Volume per atom and maximum zone-centre phonon frequency without LO shift for a set of crystals of space group R3m that contain chlorine

Each of the 7 crystals of space group R3m that contain chlorine in the table was calculated with SevenNet-0 using SevenNet 0.13.0, and the columns give their volume per atom and maximum zone-centre phonon frequency without LO shift.

\begin{tabular}{lrr}
\hline
crystal & volume per atom (Å³) & max. phonon at Γ, no LO shift (cm⁻¹) \\
\hline
AlAuAsCl & 24.79 & 370 \\
LaLuPCl & 24.28 & 302 \\
Pb2ClF3 & 21.73 & 294 \\
Sr2ClF3 & 20.62 & 315 \\
Cu3TeS3Cl & 20.48 & 314 \\
LuScPCl & 19.77 & 300 \\
Ca2ClF3 & 17.27 & 344 \\
\hline
\end{tabular}

The maximum zone-centre phonon frequency without LO shift does not follow the volume per atom in any recognisable way here. The maximum zone-centre phonon frequency without LO shift ranges from 294 cm⁻¹ for Pb2ClF3 to 370 cm⁻¹ for AlAuAsCl.